### Computed values of elastic constant C13, elastic constant C12 and lattice parameter a for crystals of space group R3 that contain oxygen

Listed below are 14 crystals of space group R3 that contain oxygen with their elastic constant C13, elastic constant C12 and lattice parameter a, as computed with SevenNet-l3i5 in SevenNet.

| crystal | C13 (GPa) | C12 (GPa) | a (Å) |
|---|---|---|---|
| AlFeBi2O6 | 37.9 | 98.57 | 5.53 |
| KNaNb2O6 | 62.2 | 76.90 | 5.72 |
| Zn2WGeO6 | 70.8 | 73.90 | 5.40 |
| Y3Al4GaO12 | 77.7 | 157.27 | 5.22 |
| Ti3InO6 | 78.7 | 97.14 | 5.32 |
| Zn3TeO6 | 83.5 | 137.31 | 5.27 |
| ScRuBi2O6 | 90.4 | 123.60 | 5.73 |
| Al2Ga5BiO12 | 93.2 | 149.70 | 5.12 |
| Y2ScAlO6 | 101.3 | 142.11 | 5.43 |
| Fe2RuBiO6 | 105.5 | 125.87 | 5.36 |
| ScIn3O6 | 105.8 | 136.32 | 5.52 |
| Ga3InO6 | 106.9 | 154.72 | 5.19 |
| Lu2AlGaO6 | 109.6 | 152.87 | 5.27 |
| TiAl2GaO6 | 133.7 | 179.97 | 4.98 |

Where the lattice parameter a is larger, the elastic constant C12 is mostly lower. ScRuBi2O6 departs from this tendency: its lattice parameter a is larger than that of Zn2WGeO6 (5.73 Å against 5.40 Å), yet its elastic constant C12 is higher (123.60 GPa against 73.90 GPa).

Some of the crystals considered exist only on paper, and calculations of this type do not show whether all of them can be produced.